Given: the formation energies of 9 crystals that contain zirconium, as calculated with r2SCAN in GPAW. The mean atomic mass is not a calculated result. It follows from the formula.

| crystal | formation energy (eV/atom) | mean atomic mass (u) |
|---|---|---|
| Zr2TiO6 (P-3m1) | -3.4634 | 36.26 |
| Zr3HfN4 (P-3m1) | -1.9022 | 63.52 |
| ZrTiN2 (C2/m) | -1.8873 | 41.78 |
| Zr2CN (P3m1) | -1.5547 | 52.12 |
| Zr8N5 (P-4m2) | -1.5428 | 61.53 |
| Zr3C (P6_322) | -0.4813 | 71.42 |
| ZrTaSi4 (C2/m) | -0.4484 | 64.09 |
| Zr2Al (P6_3/mmc) | -0.4074 | 69.81 |
| Zr2Ni (I4/mcm) | -0.3194 | 80.38 |

Where the formation energy is higher, the mean atomic mass tends to be higher as well. The tendency does not hold for Zr2CN against Zr3HfN4. With a formation energy of -1.5547 eV/atom against -1.9022 eV/atom, Zr2CN still has a mean atomic mass of 52.12 u, which is lower than the 63.52 u of Zr3HfN4.